Table of band gaps for crystals of space group I-42d

The table below lists the band gaps of 13 crystals of space group I-42d, calculated with HSEsol in VASP 6.6.1. For the structure relaxation, PBEsol was used, which is not the method behind the values shown here. The column with the mean atomic mass was not calculated in the simulations but taken from the formula of each crystal.

```
crystal,band gap (eV),mean atomic mass (u)
SiO2,7.6,20
SiS2,3.9,31
Y2AsPO8,6.1,34
GeS2,3.4,46
MgSiAs2,1.7,51
LiGaSe2,3.1,59
SnS2,2.8,61
NaGaSe2,2.7,63
GaCuSe2,1.2,73
GaAgSe2,1.2,84
InCuSe2,0.7,84
TlCuSe2,0.0,106
ZnSnSb2,0.5,107
```

The largest band gap in the table belongs to SiO2 and the smallest band gap to TlCuSe2. Crystals with a larger band gap tend to have a lower mean atomic mass. SnS2 and MgSiAs2 go against this tendency. The band gap is 2.8 eV for SnS2 and 1.7 eV for MgSiAs2, so it is larger for SnS2, but the mean atomic mass of SnS2 is higher: 61 u compared with 51 u. If you split the table into the 3 crystals that contain copper and the rest, the mean band gap is 0.6 eV for the first group and 3.3 eV for the second. The series SiS2 3.9 eV, GeS2 3.4 eV, SnS2 2.8 eV replaces one element by the next one down its group, and each replacement lowers the band gap.